### Data for crystals that contain sulfur: calculated elastic constant C44 and longitudinal speed of sound

The table below lists the elastic constant C44 and longitudinal speed of sound of 11 crystals that contain sulfur. All values were calculated with PET-OMAD-S in UPET 0.3.1.

```
crystal     structure  C44 (GPa)  longitudinal speed of sound (km/s)
Al2CS            P3m1       43.5                               8.201
Ca2MgS3         P-3m1       45.7                               6.621
AlCuS2          I-42d       46.3                               6.076
WS3            P6/mmm       16.7                               5.434
HfSO            P2_13       60.3                               5.098
HfCu4S4         I-42m       33.4                               4.742
MgCd3SeS3         R3m       13.8                               4.177
ZnHgSiS4          I-4       23.6                               3.873
KLuS2            R-3m       27.6                               3.789
Zr3TeSe3S2         R3       10.7                               3.209
CdHg3TeS3        P3m1       11.1                               3.114
```

The elastic constant C44 and the longitudinal speed of sound tend to go together here. Where the elastic constant C44 is higher, the longitudinal speed of sound is mostly higher as well. HfSO and Al2CS show an exception. The elastic constant C44 is higher for HfSO (60.3 GPa, against 43.5 GPa for Al2CS), yet the longitudinal speed of sound of HfSO is lower: 5.098 km/s against 8.201 km/s. The highest elastic constant C44 in the table belongs to HfSO (60.3 GPa). The lowest elastic constant C44 belongs to Zr3TeSe3S2 (10.7 GPa).